# Calculated band gaps for crystals with the wurtzite structure

The table lists band gaps for 8 crystals with the wurtzite structure, calculated with RPBE in GPAW. The structures used here were relaxed with PBE in advance. Unlike the other columns, the mean atomic mass is taken from the formula.

```
crystal  band gap (eV)  mean atomic mass (u)
AlN               4.02                  20.5
BeTe              2.93                  68.3
SiC               2.34                  20.0
SiGe              0.46                  50.4
SiSn              0.19                  73.4
InSb              0.00                 118.3
InAs              0.00                  94.9
InN               0.00                  64.4
```

The 3 crystals that contain indium have a mean band gap of 0.00 eV, the others one of 1.99 eV. On the whole, the mean atomic mass is lower where the band gap is larger. Compared with SiGe, BeTe has the larger band gap (2.93 eV against 0.46 eV), yet its mean atomic mass of 68.3 u is higher than the 50.4 u of SiGe.